### Point defects in crystals that contain selenium compared by substitution energy, density of states near the Fermi level and distance to the site's neighbours

For 18 point defects in crystals that contain selenium, the table gives substitution energy, density of states near the Fermi level and distance to the site's neighbours as calculated with rev-vdW-DF2 in VASP.

| crystal | crystal structure | defect | substitution energy (eV) | DOS within 0.4 eV of the Fermi level (states/eV per atom) | mean distance to neighbours (Å) |
|---|---|---|---|---|---|
| TaWSe4 | P-6m2 | Sb-doped, cell of 24 atoms | 3.526 | 0.52 | 2.73 |
| HfTiSe4 | P-3m1 | Al-doped, cell of 24 atoms | 2.335 | 0.27 | 2.58 |
| PtSe2 | CdI2 type | Au-doped, cell of 27 atoms | 1.290 | 0.34 | 2.64 |
| NbWSe2S2 | P-6m2 | Br-doped, cell of 24 atoms | 1.284 | 0.47 | 2.64 |
| TiTeSe | P-6m2 | Sb-doped, cell of 24 atoms | 0.992 | 0.73 | 2.92 |
| Ta2Se | P4/nmm | W-doped, cell of 24 atoms | 0.413 | 0.61 | 3.01 |
| NbMoSe4 | P-6m2 | W-doped, cell of 24 atoms | 0.379 | 0.40 | 2.55 |
| TiSe2 | CdI2 type | La-doped, cell of 27 atoms | 0.288 | 0.34 | 2.90 |
| TaSnSeS3 | Pm | Sb-doped, cell of 24 atoms | 0.279 | 0.28 | 2.70 |
| PtSnSe4 | P-3m1 | W-doped, cell of 24 atoms | 0.274 | 0.34 | 2.54 |
| TaPtSe4 | P-3m1 | Cr-doped, cell of 24 atoms | -0.151 | 0.46 | 2.49 |
| TiPtSe2S2 | P-3m1 | Ga-doped, cell of 24 atoms | -0.170 | 0.30 | 2.46 |
| MoSnSe4 | P-6m2 | In-doped, cell of 24 atoms | -0.213 | 0.30 | 2.72 |
| TaWTe2Se2 | P3m1 | Br-doped, +2% biaxial strain in the (0001) plane, cell of 24 atoms | -0.552 | 0.28 | 2.76 |
| NbSe2 | P-6m2 | Br-doped, cell of 36 atoms | -0.636 | 0.73 | 2.68 |
| GaIn2SeS3 | P3m1 | Cd-doped, cell of 28 atoms | -0.717 | 0.33 | 2.71 |
| Nb2WMoSe8 | Pmm2 | Br-doped, cell of 24 atoms | -0.778 | 0.33 | 2.68 |
| TiPbSe2S2 | P3m1 | V-doped, cell of 24 atoms | -2.999 | 0.48 | 2.43 |

Here, knowing the substitution energy of a crystal says little about its distance to the site's neighbours. With 3.526 eV, Sb-doped TaWSe4 has the highest substitution energy in the table, while V-doped TiPbSe2S2 has the lowest, -2.999 eV.

Defect energies are given for neutral defects, with atoms exchanged with the pure elements.